Calculations with LDA, performed in GPAW 26.7.0, provide the effective electron mass and minimum direct gap of the 8 crystals that contain oxygen tabulated below. All calculations used structures that had previously been relaxed with PBEsol. Mean atomic masses are also listed. They follow from the formula of each crystal rather than from the calculations.

```
crystal            mean atomic mass (u)  electron mass (mₑ)  minimum direct gap (eV)
MgIr2O4 (spinel)                     68                 0.5                      1.0
GeSb2O6 (P-31m)                      46                 0.5                      1.9
KLaSn2O6 (P4/mmm)                    51                 0.2                      2.0
Na2SnO3 (Cmcm)                       35                 0.4                      2.0
ZnGa4CdO8 (F-43m)                    42                 0.2                      2.0
KPTeH2O3 (Cm)                        31                 0.5                      2.9
HfTi2SnO8 (P2)                       43                 1.2                      3.1
TiGeO4 (F-43m)                       31                 4.3                      4.3
```

As a rule, though not without exceptions, a higher mean atomic mass is accompanied by a smaller minimum direct gap. A counterexample is provided by HfTi2SnO8 and Na2SnO3. The former has the higher mean atomic mass, 43 u as opposed to 35 u, but the larger minimum direct gap, 3.1 eV as opposed to 2.0 eV.